A table of films that contain carbon with their surface energy, work function and density of states near the Fermi level

Here we collect 14 films that contain carbon together with their surface energy, work function and density of states near the Fermi level. Every value was calculated with LDA, using VASP 6.6.1.

```
crystal          crystal structure    film  surface energy (J/m²)  work function (eV)  DOS within 0.2 eV of the Fermi level (states/eV per atom)
HfC(110)                 rock salt  19.4 Å                  4.108                3.88                                                       0.27
Ta2VCN2(010)                  Amm2  13.4 Å                  3.927                4.47                                                       0.57
TiTaNbC3(11-20)               P3m1   9.3 Å                  3.866                4.18                                                       0.37
Ta2NbCN2(010)                 Amm2   9.1 Å                  3.815                4.72                                                       0.52
HfTi2CN2(10-10)              P-3m1  10.6 Å                  3.486                4.20                                                       0.37
RbC8(10-10)                 P6/mmm  17.1 Å                  3.005                3.31                                                       0.43
Nb2GaC(10-10)             P6_3/mmc   5.4 Å                  2.865                4.58                                                       0.53
TaC(110)               zinc blende   8.4 Å                  2.597                4.41                                                       0.35
Zr2AlC(11-20)             P6_3/mmc   4.9 Å                  2.312                3.74                                                       0.80
VBC(11-20)                   P-6m2   5.5 Å                  2.142                5.30                                                       0.57
Hf4CN2(100)                 I4/mmm   6.7 Å                  2.002                3.18                                                       0.47
Si4GeC(010)                   Imm2   3.6 Å                  1.136                4.85                                                       0.37
SiSn2C(11-20)                  R3m   7.7 Å                  0.768                4.55                                                       0.33
Si2Pb3C(100)                 I-4m2   4.1 Å                  0.656                4.67                                                       0.16
```

If we sort the crystals by density of states near the Fermi level, their surface energy follows no clear pattern. The 3 crystals that contain silicon have a mean density of states near the Fermi level of 0.29 states/eV per atom, the others one of 0.48 states/eV per atom. Of all the crystals in the table, Zr2AlC(11-20) has the highest density of states near the Fermi level, 0.80 states/eV per atom, and Si2Pb3C(100) the lowest, 0.16 states/eV per atom.